Crystals of three elements: calculated Poisson's ratio and maximum zone-centre phonon frequency without LO shift

In the following table you will find 12 crystals of three elements together with their Poisson's ratio and maximum zone-centre phonon frequency without LO shift. All of these numbers were calculated with PET-OMat-S in UPET 0.3.1.

| crystal | structure | Poisson's ratio | max. phonon at Γ, no LO shift (cm⁻¹) |
|---|---|---|---|
| NiPdSi2 | Pmmn | 0.352 | 398.46 |
| Al2CoCu | R3m | 0.311 | 358.70 |
| Ru4Si3Ge | Pm | 0.297 | 395.09 |
| TaAl2Ag | I4/mmm | 0.339 | 277.18 |
| CoCu2Sn | P4mm | 0.373 | 206.61 |
| In2Cu2Au | P3m1 | 0.365 | 193.26 |
| NiAu3Sn4 | P2/m | 0.374 | 193.68 |
| Ti2VC3 | Immm | 0.220 | 670.93 |
| CoPd3Si4 | Pm | 0.327 | 399.52 |
| HfTi2C3 | P-3m1 | 0.228 | 671.09 |
| SrNi2O3 | Cmmm | 0.248 | 597.16 |
| Al10CuW | R-3 | 0.365 | 379.03 |

The highest maximum zone-centre phonon frequency without LO shift in the table belongs to HfTi2C3, at 671.09 cm⁻¹, and the lowest to In2Cu2Au, at 193.26 cm⁻¹. As a tendency, the maximum zone-centre phonon frequency without LO shift falls as the Poisson's ratio rises in this table. The tendency does not hold for NiPdSi2 and Al2CoCu. The Poisson's ratio of NiPdSi2 is 0.352 and that of Al2CoCu is 0.311, but the maximum zone-centre phonon frequency without LO shift of NiPdSi2, 398.46 cm⁻¹, is higher than the 358.70 cm⁻¹ of Al2CoCu. Comparing CoPd3Si4 with Ru4Si3Ge gives another exception. With 0.327 against 0.297, the Poisson's ratio of CoPd3Si4 is higher, whereas its maximum zone-centre phonon frequency without LO shift is higher: 399.52 cm⁻¹ against 395.09 cm⁻¹. The 4 crystals that contain copper have a mean maximum zone-centre phonon frequency without LO shift of 284.40 cm⁻¹, the others one of 450.39 cm⁻¹.